Computed band gap and ionisation energy for films that contain germanium

The table we put together listed the band gap and ionisation energy of 17 films that contain germanium, all calculated with LDA in GPAW. We did not relax the structures in these runs. That had been done beforehand with r2SCAN.

| crystal | crystal structure | film | band gap (eV) | ionisation energy (eV) |
|---|---|---|---|---|
| GeO2(100) | rutile | 11.1 Å | 2.046 | 8.58 |
| SiGeO4(010) | Cmmm | 6.1 Å | 2.492 | 8.12 |
| GeSnO4(100) | P-42_1m | 9.2 Å | 1.475 | 8.01 |
| ZrGeO4(010) | P2_1/c | 7.0 Å | 2.558 | 7.68 |
| Al4GeO8(001) | C2/m | 15.2 Å | 2.089 | 6.88 |
| AlGeP(11-20) | P3m1 | 3.9 Å | 1.109 | 5.33 |
| Si6GeC(010) | Cm | 3.7 Å | 0.681 | 5.12 |
| GeSn(10-10) | wurtzite | 3.7 Å, H-capped | 1.247 | 4.96 |
| GeSnSeS(11-20) | R3m | 8.0 Å | 0.857 | 4.95 |
| Ge2Sb2Te5(010) | Cm | 12.0 Å | 0.498 | 4.82 |
| GeSn2Te2Se(11-20) | P3m1 | 4.3 Å | 0.913 | 4.81 |
| SiGe(010) | Cm | 5.9 Å, H-capped | 1.434 | 4.70 |
| SiGe5(010) | Imm2 | 6.1 Å, H-capped | 1.295 | 4.66 |
| Si2Ge(11-20) | P3m1 | 7.8 Å, H-capped | 1.226 | 4.62 |
| Si3Ge(010) | Pmc2_1 | 20.1 Å, H-capped | 0.465 | 4.42 |
| SiGe2(100) | C2/m | 11.9 Å, H-capped | 1.001 | 4.36 |
| Si4GeSn(010) | Imm2 | 12.0 Å, H-capped | 0.489 | 4.14 |

- ZrGeO4(010) stood out with the largest band gap of the set, 2.558 eV, and Si3Ge(010) with the smallest band gap, 0.465 eV.
- Crystals whose band gap was larger usually had an ionisation energy that was higher as well, with some exceptions.
- Take SiGe5(010) and Si6GeC(010). SiGe5(010) had a larger band gap (1.295 eV vs. 0.681 eV) but a lower ionisation energy (4.66 eV vs. 5.12 eV), which went against the trend.
- Averaged over the 5 crystals that contain oxygen, the band gap came to 2.132 eV, and over the rest to 0.935 eV.